### Band gap and density, crystals of space group I-4

Listed here are 10 crystals of space group I-4 and their band gap and density, each value calculated by Quantum ESPRESSO 7.5 with LDA.

| crystal | band gap (eV) | density (g/cm³) |
|---|---|---|
| AlPO4 | 5.8 | 2.26 |
| BPO4 | 7.5 | 2.86 |
| TiSi5N8 | 2.7 | 3.62 |
| Ga2CdS4 | 2.1 | 4.25 |
| SiGe5N8 | 2.5 | 5.54 |
| Ga2CdSe4 | 1.3 | 5.57 |
| YInAg2Te4 | 1.0 | 5.80 |
| In2CdSe4 | 0.7 | 5.81 |
| In2HgSe4 | 0.4 | 6.57 |
| SiGeSn2O8 | 1.9 | 6.57 |

BPO4 has the largest band gap at 7.5 eV. In2HgSe4 has the smallest band gap at 0.4 eV. A higher density generally goes with a smaller band gap here, though not in every case. Compare SiGeSn2O8 and YInAg2Te4. SiGeSn2O8 has a higher density (6.57 g/cm³ vs 5.80 g/cm³), but its band gap is larger: 1.9 eV vs 1.0 eV. Crystals that contain oxygen (3 of them) average 5.1 eV in band gap. The others average 1.5 eV.